### Calculated mean nearest-neighbour distance, surface energy and work function for films that contain carbon

Below are the mean nearest-neighbour distance, surface energy and work function for 12 films that contain carbon, calculated with PBEsol as implemented in GPAW.

```json
[
  {"crystal": "Zn2C(001)", "crystal structure": "P4_2/mnm", "film": "6.6 Å", "mean nearest-neighbour distance (Å)": 1.942, "surface energy (J/m²)": 1.393, "work function (eV)": 5.057},
  {"crystal": "SiPbC2(11-20)", "crystal structure": "R3m", "film": "8.5 Å", "mean nearest-neighbour distance (Å)": 1.947, "surface energy (J/m²)": 1.413, "work function (eV)": 4.626},
  {"crystal": "MoSiC2(10-10)", "crystal structure": "P6_3mc", "film": "5.4 Å", "mean nearest-neighbour distance (Å)": 1.860, "surface energy (J/m²)": 1.793, "work function (eV)": 4.610},
  {"crystal": "VGaC2(11-20)", "crystal structure": "P3m1", "film": "5.1 Å", "mean nearest-neighbour distance (Å)": 1.876, "surface energy (J/m²)": 1.492, "work function (eV)": 4.414},
  {"crystal": "TaVC2(10-10)", "crystal structure": "R-3m", "film": "5.3 Å", "mean nearest-neighbour distance (Å)": 1.964, "surface energy (J/m²)": 3.638, "work function (eV)": 4.334},
  {"crystal": "Zr2Hf3C5(010)", "crystal structure": "Immm", "film": "9.3 Å", "mean nearest-neighbour distance (Å)": 2.267, "surface energy (J/m²)": 1.933, "work function (eV)": 4.023},
  {"crystal": "ZrNbC2(10-10)", "crystal structure": "R-3m", "film": "5.6 Å", "mean nearest-neighbour distance (Å)": 2.067, "surface energy (J/m²)": 3.728, "work function (eV)": 3.923},
  {"crystal": "ZrHf2WC4(010)", "crystal structure": "C2/m", "film": "4.8 Å", "mean nearest-neighbour distance (Å)": 2.150, "surface energy (J/m²)": 3.517, "work function (eV)": 3.734},
  {"crystal": "Hf2TaC3(100)", "crystal structure": "C2/m", "film": "6.8 Å", "mean nearest-neighbour distance (Å)": 2.200, "surface energy (J/m²)": 1.895, "work function (eV)": 3.724},
  {"crystal": "NbC(001)", "crystal structure": "rock salt", "film": "4.4 Å", "mean nearest-neighbour distance (Å)": 2.122, "surface energy (J/m²)": 1.828, "work function (eV)": 3.470},
  {"crystal": "HfTa2C3(001)", "crystal structure": "Cmcm", "film": "6.7 Å", "mean nearest-neighbour distance (Å)": 2.174, "surface energy (J/m²)": 1.775, "work function (eV)": 3.404},
  {"crystal": "HfTiC(11-20)", "crystal structure": "R3m", "film": "6.3 Å", "mean nearest-neighbour distance (Å)": 2.080, "surface energy (J/m²)": 3.021, "work function (eV)": 3.213}
]
```

- Crystals with a larger work function tend to have a smaller mean nearest-neighbour distance, though the trend is not strict.
- The trend breaks for Zr2Hf3C5(010) relative to HfTiC(11-20), where a larger work function (4.023 eV rather than 3.213 eV) comes with a mean nearest-neighbour distance that is larger, namely 2.267 Å rather than 2.080 Å.
- Splitting the table, the 5 crystals that contain hafnium come to a mean work function of 3.620 eV, and the others to 4.348 eV.